The table lists the mean nearest-neighbour distance and work function of 8 films with (001) faces that contain silicon, calculated with PBE in SIESTA 5.4.2.

| crystal | crystal structure | film | mean nearest-neighbour distance (Å) | work function (eV) |
|---|---|---|---|---|
| SnSiO4(001) | P-42_1m | 11.9 Å | 1.877 | 5.2 |
| NiSi(001) | P2_13 | 4.5 Å | 2.309 | 4.6 |
| PdSi(001) | Pnma | 9.1 Å | 2.455 | 4.6 |
| RuSi(001) | P2_13 | 7.0 Å | 2.442 | 4.6 |
| CoNi2Si3(001) | – | 8 Å, Co at the surface | 2.275 | 4.4 |
| Ni2SiGe(001) | P2_1/m | 5.8 Å | 2.317 | 4.2 |
| Ca3Sc2Si5(001) | – | 10 Å, Sc at the surface | 2.703 | 3.5 |
| CaSi(001) | Cmcm | 3.9 Å | 2.696 | 2.4 |

The table shows work function and mean nearest-neighbour distance moving in opposite directions: where the work function is larger, the mean nearest-neighbour distance is mostly smaller. PdSi(001) and CoNi2Si3(001) run against this tendency. The work function of PdSi(001) is larger (4.6 eV against 4.4 eV), yet its mean nearest-neighbour distance is larger (2.455 Å against 2.275 Å). In terms of work function, SnSiO4(001) (5.2 eV) and CaSi(001) (2.4 eV) mark the two ends of the range.